## The minimum direct gaps of some crystals of space group R-3m

Below are 9 crystals of space group R-3m. Their minimum direct gaps come from calculations with PBE0@PBE in GPAW. The crystal structures were relaxed with PBEsol before these calculations. We did not calculate the mean atomic mass. It comes directly from the formula of each crystal.

| crystal | mean atomic mass (u) | minimum direct gap (eV) |
|---|---|---|
| RbLaSe2 | 95.6 | 4.150 |
| LuAgS2 | 86.7 | 4.145 |
| Rb4HgP2 | 86.3 | 2.276 |
| PbCN2 | 61.8 | 3.683 |
| RbLuF4 | 56.1 | 10.511 |
| KLaO2 | 52.5 | 6.186 |
| Zn2AlGa3O8 | 35.4 | 5.510 |
| Li4PCl | 15.7 | 2.147 |
| B | 10.8 | 2.932 |

Looking at the minimum direct gap and the mean atomic mass together, we find no clear relation between them.